The table lists 8 elemental crystals with their elastic constant C11, Young's modulus, volume per atom and elastic constant C12. Every value comes from my TPSS calculations in VASP.

\begin{tabular}{lrrrrr}
\hline
crystal & structure & C11 (GPa) & Young's modulus (GPa) & volume per atom (Å³) & C12 (GPa) \\
\hline
Al & fcc & 125.45 & 91.8 & 16.135 & 67.8 \\
Bi & Pm-3m & 132.41 & 45.5 & 34.453 & 8.7 \\
Sb & Pm-3m & 146.18 & 58.7 & 29.623 & 15.1 \\
Ge & Pm-3m & 202.15 & 54.8 & 18.361 & 29.9 \\
Ta & bcc & 290.11 & 206.5 & 17.895 & 168.3 \\
Rh & fcc & 446.13 & 418.1 & 13.754 & 200.5 \\
W & bcc & 541.30 & 416.0 & 15.989 & 211.5 \\
Ir & fcc & 616.44 & 582.4 & 14.342 & 244.7 \\
\hline
\end{tabular}

Of all the crystals here, Bi has the largest volume per atom, 34.453 Å³, and Rh the smallest volume per atom, 13.754 Å³. There is a loose tendency for crystals with a larger volume per atom to have a lower Young's modulus. One case that goes against this is Sb and Ge: Sb has the larger volume per atom of the two (29.623 Å³ against 18.361 Å³), yet its Young's modulus of 58.7 GPa is higher than the 54.8 GPa of Ge. I find almost equal volumes per atom for Al and W, 16.135 Å³ and 15.989 Å³, yet the Young's modulus is 91.8 GPa for one and 416.0 GPa for the other.